Table of mean nearest-neighbour distance and density of states near the Fermi level across crystals that contain ruthenium

This memo covers 15 crystals that contain ruthenium. Their mean nearest-neighbour distance and density of states near the Fermi level come from PBE calculations run in CP2K and are given in the table that follows.

```
crystal,mean nearest-neighbour distance (Å),DOS within 0.2 eV of the Fermi level (states/eV per atom)
CoNiRuGe6 (P3m1),2.4804,0.49
LaYRu4As4 (C2/m),2.6011,0.45
RuRe (CsCl type),2.6720,1.83
HfNiRuSi2 (I-4m2),2.4415,0.46
Sr2Ru2N3F3 (Fmm2),2.1366,0.20
HgRu3C (Pm-3m),2.2308,1.28
Al2Ru (CdI2 type),2.5634,0.62
PdRuGe (half-Heusler),2.5221,0.81
Pd3PtRu2Si3 (Amm2),2.4301,0.57
NiRu (R-3m),2.5946,1.40
ZrRuSi2 (Pmc2_1),2.5131,0.47
TiNbAl3IrRu4 (Amm2),2.5881,0.40
CdRuAsP (R3m),2.3699,0.72
Al3Ru2W3 (Pmm2),2.6449,0.46
TiRuS4 (Cmmm),2.3557,0.62
```

The largest mean nearest-neighbour distance in the table belongs to RuRe, and the smallest mean nearest-neighbour distance belongs to Sr2Ru2N3F3. In this table, mean nearest-neighbour distance and density of states near the Fermi level show no clear relation to each other. Although the mean nearest-neighbour distance of NiRu (2.5946 Å) almost matches that of TiNbAl3IrRu4 (2.5881 Å), the density of states near the Fermi level does not: 1.40 states/eV per atom against 0.40 states/eV per atom.